I ran PBEsol calculations in VASP 6.6.1 for 15 crystals that contain oxygen and collected their formation energy, density and band gap in the table below.

```
crystal	structure	formation energy (eV/atom)	density (g/cm³)	band gap (eV)
SiO2	Cmce	-2.8772	1.91	5.5
SiN2O7	P6_3/m	-0.4411	2.87	0.0
SiGeO4	P2	-2.2825	3.45	4.3
Cu2H3ClO3	R-3m	-0.8351	3.81	0.0
MgSc2ZnAl2O8	Imm2	-3.0069	4.02	3.7
ZrGeO4	P2/c	-2.5420	5.12	3.4
CaCeSbO	P4/nmm	-1.7922	5.78	0.0
GeSnO3	Amm2	-1.3331	5.95	1.2
YInO3	Pm	-2.5768	6.51	2.0
CaScPbBiO6	F-43m	-2.0094	7.17	2.2
SrCd3O4	Pm-3m	-1.4887	7.26	0.0
CaZrHfPbO6	F-43m	-2.9337	7.36	3.0
La2HgGeO6	P4/mmm	-1.9786	7.91	0.0
VWO4	Pmn2_1	-2.2281	7.93	0.0
TlAgO2	R-3m	-0.5147	8.85	0.0
```

The formation energy ranges from -3.0069 eV/atom for MgSc2ZnAl2O8 to -0.4411 eV/atom for SiN2O7. On the whole, the formation energy is lower where the band gap is larger. One pair that does not fit is GeSnO3 (band gap 1.2 eV, formation energy -1.3331 eV/atom) and VWO4 (band gap 0.0 eV, formation energy -2.2281 eV/atom). The band gap of GeSnO3 is larger, and still its formation energy is higher.